The following table collects the bulk modulus, Debye temperature and lattice parameter a for 12 crystals of space group P6_3mc. Every entry comes from a calculation with SevenNet-l3i5+D3(BJ) in SevenNet.

| crystal | bulk modulus (GPa) | elastic Debye temperature (K) | a (Å) |
|---|---|---|---|
| Ga2InSb3 | 37.99 | 170 | 4.411 |
| HgCdSe2 | 48.33 | 141 | 4.351 |
| ZnHgSe2 | 52.50 | 166 | 4.164 |
| HgS | 55.14 | 140 | 4.190 |
| Ga2InAs3 | 56.18 | 246 | 4.118 |
| CdS | 58.27 | 187 | 4.148 |
| MgS | 60.47 | 354 | 3.987 |
| Ga2InP3 | 68.35 | 326 | 3.945 |
| ZnS | 76.12 | 329 | 3.803 |
| Ga2InN3 | 155.44 | 476 | 3.309 |
| TiSiC2 | 165.50 | 575 | 3.182 |
| SiC | 217.32 | 945 | 3.072 |

Of all the crystals listed, SiC has the highest Debye temperature, 945 K, while HgS has the lowest, 140 K. Now compare Debye temperature with lattice parameter a. On the whole, the crystals with a higher Debye temperature are the ones whose lattice parameter a is smaller. A departure from this is found for Ga2InSb3 and HgS. Although the Debye temperature of Ga2InSb3 is higher (170 K versus 140 K), its lattice parameter a is larger (4.411 Å versus 4.190 Å). Now follow one element down its group in the periodic table: ZnS 329 K, CdS 187 K, HgS 140 K. The Debye temperature falls at each step. The mean Debye temperature is 149 K for the 3 crystals that contain mercury and 401 K for those that do not.